## Maximum gap near the Fermi level and outward shift of the neighbours for a set of point defects in crystals that contain aluminium

This table holds the maximum gap near the Fermi level and outward shift of the neighbours that I calculated for 8 point defects in crystals that contain aluminium. The calculations were done with r2SCAN in VASP 6.6.1.

```json
[
  {"crystal": "Al2GaB3N6", "crystal structure": "P31m", "defect": "Ga-on-Al antisite, cell of 36 atoms", "max. gap near the Fermi level (eV)": 4.52, "mean outward shift of neighbours (Å)": 0.043},
  {"crystal": "Al3Ga2InN6", "crystal structure": "Cm", "defect": "N vacancy (site 1 of 6), cell of 23 atoms", "max. gap near the Fermi level (eV)": 1.88, "mean outward shift of neighbours (Å)": -0.059},
  {"crystal": "Al5InN6", "crystal structure": "R3", "defect": "Al vacancy (site 1 of 3), cell of 23 atoms", "max. gap near the Fermi level (eV)": 1.76, "mean outward shift of neighbours (Å)": 0.291},
  {"crystal": "Sc2AlInN4", "crystal structure": "Pmm2", "defect": "Al-on-In antisite, cell of 32 atoms", "max. gap near the Fermi level (eV)": 1.62, "mean outward shift of neighbours (Å)": -0.123},
  {"crystal": "AlGa4As5", "crystal structure": "R3m", "defect": "Ga-on-Al antisite, cell of 40 atoms", "max. gap near the Fermi level (eV)": 1.08, "mean outward shift of neighbours (Å)": 0.004},
  {"crystal": "AlInAsP", "crystal structure": "P3m1", "defect": "Al-on-P antisite (next to 3 Al and 1 In), cell of 36 atoms", "max. gap near the Fermi level (eV)": 0.86, "mean outward shift of neighbours (Å)": 0.154},
  {"crystal": "Al3GaInP5", "crystal structure": "R3m", "defect": "P vacancy (site 2 of 5), cell of 29 atoms", "max. gap near the Fermi level (eV)": 0.53, "mean outward shift of neighbours (Å)": -0.165},
  {"crystal": "AlGa5As6", "crystal structure": "P3m1", "defect": "As-on-Ga antisite (site 5 of 5), cell of 36 atoms", "max. gap near the Fermi level (eV)": 0.49, "mean outward shift of neighbours (Å)": 0.141}
]
```

In this table, knowing the maximum gap near the Fermi level of a crystal tells me little about its outward shift of the neighbours.